We look at 12 point defects in crystals that contain niobium in this table. The columns hold the maximum shift of a host atom, defect formation energy and outward shift of the neighbours. Every value was calculated with MACE 0.3.16 using MACE-MPA-0.

| crystal | crystal structure | defect | max. shift of a host atom (Å) | defect formation energy (eV) | mean outward shift of neighbours (Å) |
|---|---|---|---|---|---|
| NaLiNb2O6 | R3 | O vacancy (4-fold site), cell of 39 atoms | 0.252 | 4.29 | 0.1 |
| Hf2NbN3 | Immm | Nb-on-Hf antisite, cell of 30 atoms | 0.197 | 1.49 | 0.1 |
| NbSi2 | P6_422 | Nb vacancy, cell of 26 atoms | 0.138 | 1.85 | −0.1 |
| TiNbC2 | R-3m | C vacancy, cell of 27 atoms | 0.135 | 0.32 | 0.1 |
| NbMn2Al | Heusler | Mn-on-Al antisite, cell of 32 atoms | 0.052 | 1.32 | −0.1 |
| HfNbCN | R3m | Nb-on-Hf antisite, cell of 28 atoms | 0.049 | 1.33 | 0.0 |
| NbWCN | Pmm2 | C vacancy, cell of 31 atoms | 0.048 | 1.21 | 0.0 |
| TiNbAl6 | C2/m | Nb-on-Al antisite (next to 8 Al, 3 Nb and 1 Ti), cell of 24 atoms | 0.047 | 1.41 | 0.0 |
| NbMoB4 | P6/mmm | Mo vacancy, cell of 23 atoms | 0.047 | 0.96 | 0.0 |
| NbCrW2P2 | P4mm | W-on-Nb antisite, cell of 24 atoms | 0.037 | 0.79 | 0.0 |
| Hf2TaNbC4 | P2/m | Ta-on-Nb antisite, cell of 32 atoms | 0.017 | −0.33 | 0.0 |
| TaNbCo4 | F-43m | Nb-on-Ta antisite, cell of 24 atoms | 0.007 | 0.22 | 0.0 |

Start with the extremes. The O vacancy in NaLiNb2O6 has the highest defect formation energy in the table, at 4.29 eV. The Ta-on-Nb antisite in Hf2TaNbC4 has the lowest, at −0.33 eV. Now compare defect formation energy and maximum shift of a host atom. Crystals with a higher defect formation energy mostly have a larger maximum shift of a host atom as well. This is a tendency, not a strict rule. Here is a case that breaks the rule. The Nb-on-Al antisite in TiNbAl6 has a defect formation energy of 1.41 eV, the C vacancy in TiNbC2 one of 0.32 eV. So the defect formation energy is higher for the Nb-on-Al antisite in TiNbAl6. Its maximum shift of a host atom is 0.047 Å, though, and that is smaller than 0.135 Å for the C vacancy in TiNbC2.

These are neutral defects. Their energies are given for atoms exchanged with the pure elements.